The table below lists the minimum optical phonon frequency and volume per atom of 12 crystals of space group Imm2, which we calculate with PBE in VASP.

```
crystal      min. optical phonon at Γ (cm⁻¹)  volume per atom (Å³)
B5P3N2                                 247.3                   9.3
NaLiC2                                 171.1                  15.5
GaB2As3                                 97.5                  16.8
AlGa4P5                                 79.9                  20.9
GaIn2P3                                 69.4                  24.5
Al3SbAsP                                72.9                  24.6
Ga2In3As2P3                             42.6                  25.3
In3AsP2                                 56.0                  27.5
Cd3Se2S                                 42.8                  28.5
Ga5Sb4As                                47.8                  28.7
In5SbAs2P2                              39.1                  29.5
Al4InSb5                                40.8                  31.4
```

Crystals with a higher minimum optical phonon frequency mostly have a smaller volume per atom. The tendency does not hold for Ga5Sb4As and Ga2In3As2P3. With 47.8 cm⁻¹ against 42.6 cm⁻¹, Ga5Sb4As has the higher minimum optical phonon frequency, yet its volume per atom (28.7 Å³) is larger than that of Ga2In3As2P3 (25.3 Å³). The minimum optical phonon frequency ranges from 39.1 cm⁻¹ for In5SbAs2P2 to 247.3 cm⁻¹ for B5P3N2. A mean minimum optical phonon frequency of 49.6 cm⁻¹ holds for the 5 crystals that contain indium, against 108.5 cm⁻¹ for the remaining ones. Keep in mind that the calculations do not tell us which of these crystals can be made. Some of them exist only on paper.